**Values of maximum atomic spin moment and maximum gap near the Fermi level for a set of point defects in crystals that contain sulfur**

For 12 point defects in crystals that contain sulfur, I calculated the maximum atomic spin moment and maximum gap near the Fermi level with LAK in VASP, and the results are in the table below. These calculations start from structures that had already been relaxed with PBE.

| crystal | crystal structure | defect | max. spin moment of an atom (μB) | max. gap near the Fermi level (eV) |
|---|---|---|---|---|
| MnS | R-3m | S vacancy, cell of 27 atoms | 4.378 | 1.367 |
| FeS2 | Pnnm | Fe-on-S antisite, +2% biaxial strain in the (001) plane, cell of 24 atoms | 3.022 | 0.360 |
| Sn2SeS3 | Ima2 | Fe-doped, cell of 24 atoms | 2.216 | 0.506 |
| Ba4In2Te2S5 | P4/mbm | In vacancy, cell of 25 atoms | 0.432 | 1.523 |
| GaInS3 | Cm | 25% Cd | 0.402 | 0.697 |
| CoSbS | P2_13 | S-on-Co antisite, cell of 24 atoms | 0.328 | 0.459 |
| InTlP2S7 | C2 | 25% Ge | 0.326 | 1.243 |
| CsLaS2 | R-3m | P-doped, cell of 28 atoms | 0.326 | 1.258 |
| KBiS2 | R-3m | Bi vacancy, cell of 27 atoms | 0.147 | 2.210 |
| Pt4SeS7 | – | Br-doped, sheet, cell of 36 atoms | 0.122 | 1.624 |
| Cs2Na2TeS | P4mm | Cs vacancy (14-fold site), cell of 23 atoms | 0.117 | 2.577 |
| AgGaS2 | I-42d | Ag vacancy, cell of 31 atoms | 0.053 | 1.923 |

Of all the crystals here, the S vacancy in MnS has the largest maximum atomic spin moment (4.378 μB) and the Ag vacancy in AgGaS2 the smallest (0.053 μB). Broadly speaking, a crystal with a larger maximum atomic spin moment has a smaller maximum gap near the Fermi level, but the pattern is not strict. Against this, the S vacancy in MnS has a larger maximum atomic spin moment than the S-on-Co antisite in CoSbS (4.378 μB against 0.328 μB), while its maximum gap near the Fermi level is larger: 1.367 eV against 0.459 eV.